### Results for crystals that contain scandium: band gaps

The band gaps shown here for 17 crystals that contain scandium come from G0W0@PBE calculations run in VASP 6.6.1. Before these calculations, all structures had been relaxed with PBE+D3(BJ). The mean atomic mass column comes straight from the chemical formula, not from the calculations.

```json
[
  {"crystal": "YScCl6 (R3)", "band gap (eV)": 6.924, "mean atomic mass (u)": 43.3},
  {"crystal": "ScCl3 (R-3)", "band gap (eV)": 6.479, "mean atomic mass (u)": 37.8},
  {"crystal": "ScGaCl6 (R3)", "band gap (eV)": 5.812, "mean atomic mass (u)": 40.9},
  {"crystal": "YScO3 (P3m1)", "band gap (eV)": 5.628, "mean atomic mass (u)": 36.4},
  {"crystal": "ScAlO3 (P3m1)", "band gap (eV)": 5.413, "mean atomic mass (u)": 24.0},
  {"crystal": "ScAlO3 (R3m)", "band gap (eV)": 4.811, "mean atomic mass (u)": 24.0},
  {"crystal": "LiScBr4 (Cmmm)", "band gap (eV)": 4.565, "mean atomic mass (u)": 61.9},
  {"crystal": "ScGaO3 (P3m1)", "band gap (eV)": 3.208, "mean atomic mass (u)": 32.5},
  {"crystal": "ScAuCl4 (C2/m)", "band gap (eV)": 3.098, "mean atomic mass (u)": 64.0},
  {"crystal": "ScInO3 (P3m1)", "band gap (eV)": 2.061, "mean atomic mass (u)": 41.6},
  {"crystal": "LaScTe3 (P3m1)", "band gap (eV)": 2.004, "mean atomic mass (u)": 113.3},
  {"crystal": "Sc2Te2Se (R3m)", "band gap (eV)": 1.334, "mean atomic mass (u)": 84.8},
  {"crystal": "ScNbP2I2 (Pm)", "band gap (eV)": 1.282, "mean atomic mass (u)": 75.6},
  {"crystal": "ScNbP2Br2 (Pm)", "band gap (eV)": 1.252, "mean atomic mass (u)": 59.9},
  {"crystal": "ScVAs2Br2 (Pm)", "band gap (eV)": 0.969, "mean atomic mass (u)": 67.6},
  {"crystal": "Sc2Te3 (R-3m)", "band gap (eV)": 0.943, "mean atomic mass (u)": 94.5},
  {"crystal": "ScSb3Te4Se2 (Pm)", "band gap (eV)": 0.859, "mean atomic mass (u)": 107.9}
]
```

At 6.924 eV, the band gap of YScCl6 is the largest band gap here. The smallest band gap is that of ScSb3Te4Se2, at 0.859 eV. There is a general tendency here: the mean atomic mass is mostly lower where the band gap is larger. YScCl6 doesn't follow this tendency: its band gap is larger than that of ScAlO3 (R3m) (6.924 eV against 4.811 eV), yet its mean atomic mass is higher (43.3 u against 24.0 u). The 4 crystals that contain chlorine have a mean band gap of 5.578 eV, the others one of 2.641 eV.